# Density, formation energy and band gap for a set of crystals that contain hafnium

Calculations with r2SCAN+rVV10 in the unnamed code gave the density, formation energy and band gap of 10 crystals that contain hafnium, which are collected in this table. The mean atomic mass was obtained from the formula of each crystal, not from the calculations.

| crystal | structure | density (g/cm³) | mean atomic mass (u) | formation energy (eV/atom) | band gap (eV) |
|---|---|---|---|---|---|
| HfSiGe | F222 | 9.293 | 93.1 | −0.4764 | 0.000 |
| HfNi3 | R-3m | 11.828 | 88.6 | −0.5054 | 0.000 |
| HfPdSe4 | P2/m | 7.171 | 100.1 | −0.8538 | 0.000 |
| Hf3CoNiSi3 | Cmc2_1 | 10.274 | 92.2 | −0.8766 | 0.000 |
| ZrHf3Se12 | Cm | 6.888 | 98.4 | −1.1912 | 0.545 |
| HfSiC2 | Cm | 7.493 | 57.6 | −0.2032 | 0.984 |
| ZrHf3S8 | P-3m1 | 5.433 | 73.6 | −1.8818 | 1.195 |
| HfTiCl8 | P2 | 3.293 | 51.0 | −2.0343 | 2.614 |
| Sr2HfSnO6 | P4/mmm | 6.954 | 56.8 | −3.1114 | 3.565 |
| HfGeO4 | I4_1/a | 8.506 | 52.5 | −2.9044 | 5.019 |

The calculated formation energy was highest for HfSiC2 (−0.2032 eV/atom) and lowest for Sr2HfSnO6 (−3.1114 eV/atom). Crystals with a larger band gap mostly had a lower formation energy. The tendency did not hold for HfSiC2 and Hf3CoNiSi3. HfSiC2 had a band gap of 0.984 eV and a formation energy of −0.2032 eV/atom, while Hf3CoNiSi3 had 0.000 eV and −0.8766 eV/atom, so the larger band gap came with the higher formation energy.